We calculate the elastic constant C12, elastic constant C13, mean nearest-neighbour distance and elastic constant C33 of 8 crystals that contain zinc with PBEsol, using VASP 6.6.1, and collect the results in the table below.

```
crystal             C12 (GPa)  C13 (GPa)  mean nearest-neighbour distance (Å)  C33 (GPa)
Na2Zn2SiSe (P4mm)        10.1         21                                2.671      64.22
RbZnCl3 (P6_3/mmc)       12.0          7                                2.654      54.14
Zn3CdTe3Se (P3m1)        36.9         30                                2.606      97.38
ZnHg2Te2S (P3m1)         36.0         33                                2.572      86.13
ZnCd2Se3 (I-4m2)         32.5         49                                2.547      72.82
Zn6Se5S (P3m1)           50.4         38                                2.409     129.40
MgZn2SeS2 (I-4m2)        33.4         56                                2.375      88.31
CdZnS2 (R3m)             49.0         47                                2.371     123.20
```

Na2Zn2SiSe gives the largest mean nearest-neighbour distance, 2.671 Å. At the other end, CdZnS2 gives 2.371 Å. Sorting by elastic constant C13, we find that the mean nearest-neighbour distance mostly falls as the elastic constant C13 rises. A case that does not fit is the comparison of Na2Zn2SiSe (elastic constant C13 21 GPa, mean nearest-neighbour distance 2.671 Å) with RbZnCl3 (elastic constant C13 7 GPa, mean nearest-neighbour distance 2.654 Å), where the higher elastic constant C13 is accompanied by a larger mean nearest-neighbour distance.